The table gives effective hole mass and band gap of 9 crystals of three elements. These are calculated values, obtained with EV93 in VASP 6.6.1. The crystal structures were relaxed beforehand with r2SCAN.

| crystal | structure | hole mass (mₑ) | band gap (eV) |
|---|---|---|---|
| BaBe2As2 | I4/mmm | 0.2 | 0.314 |
| ZrSiC2 | P6_3mc | 0.3 | 0.909 |
| Li2GeSe3 | Imm2 | 1.0 | 1.007 |
| MgHgTe2 | I-42d | 0.3 | 1.246 |
| HfSiC2 | P6_3mc | 0.5 | 1.300 |
| WSe3O12 | R-3 | 2.4 | 1.331 |
| Al2GeSe | I-42d | 0.6 | 1.618 |
| WSeO6 | R-3 | 2.5 | 1.650 |
| LiAlS2 | I-42d | 0.9 | 4.284 |

The effective hole mass ranges from 0.2 mₑ for BaBe2As2 to 2.5 mₑ for WSeO6. In most cases, a larger effective hole mass goes with a larger band gap. The trend fails for Li2GeSe3 and HfSiC2. Of the two, Li2GeSe3 has the larger effective hole mass, at 1.0 mₑ against 0.5 mₑ. Yet its band gap of 1.007 eV is smaller than the 1.300 eV of HfSiC2. The 4 crystals that contain selenium have a mean effective hole mass of 1.6 mₑ. The others average 0.4 mₑ.